## Crystals of space group I4/mcm: lattice parameter c, formation energy and volume per atom

Listed below are the lattice parameter c, formation energy and volume per atom of 7 crystals of space group I4/mcm. All values were calculated with vdW-DF using SIESTA.

```
crystal  c (Å)  formation energy (eV/atom)  volume per atom (Å³)
LaScO3    8.25                     -3.7683                13.854
SrHfO3    8.41                     -3.6867                14.343
LaLuO3    8.57                     -3.6175                15.495
LaAlO3    7.75                     -3.5375                11.512
LaTiO3    8.11                     -3.4798                12.843
SrTiO3    7.97                     -3.4686                12.576
LaGaO3    8.05                     -2.8218                12.646
```

A lattice parameter c of 8.57 Å is calculated for LaLuO3, the largest value in the table. The smallest, 7.75 Å, belongs to LaAlO3. The order of the crystals by volume per atom is identical to their order by lattice parameter c, without exception.